The following 10 point defects in crystals that contain oxygen are listed with their substitution energy, maximum gap near the Fermi level and maximum atomic spin moment, as calculated in the unnamed code with r2SCAN+rVV10.

```
crystal,crystal structure,defect,substitution energy (eV),max. gap near the Fermi level (eV),max. spin moment of an atom (μB)
Ba3MoO6,C2/m,"Lu-doped, cell of 40 atoms",-2.6,2.1,0.290
CuSiO3,Pmma,"Li-doped, cell of 40 atoms",-1.8,1.7,0.701
CaWO4,I4_1/a,"Sc-doped, cell of 48 atoms",1.0,3.9,0.192
MgVO2,C2/m,"Sr-doped, cell of 32 atoms",1.9,1.3,2.316
TaInO4,P2/c,"Zn-doped, cell of 24 atoms",3.1,4.2,0.133
Li2O,Pnma,"Ni-doped, cell of 48 atoms",3.6,1.7,0.929
GeO2,P3_121,"Ni-doped, cell of 27 atoms",5.0,1.4,2.094
Y2O3,Ia-3,"Ba-doped, cell of 40 atoms",5.7,4.5,0.088
GaBO3,R-3c,"Zn-doped, cell of 40 atoms",6.5,4.1,0.190
Sc2O3,C2/m,"P-doped, cell of 45 atoms",8.2,1.3,0.413
```

In most cases, the larger the maximum gap near the Fermi level, the smaller the maximum atomic spin moment. Compare Ni-doped Li2O and P-doped Sc2O3: maximum gap near the Fermi level 1.7 eV against 1.3 eV, maximum atomic spin moment 0.929 μB against 0.413 μB. Here the larger maximum gap near the Fermi level comes with a maximum atomic spin moment that is larger. The largest maximum atomic spin moment belongs to Sr-doped MgVO2, at 2.316 μB. The smallest belongs to Ba-doped Y2O3, at 0.088 μB. Charge state: neutral. Reference for atoms added or removed: the pure elements.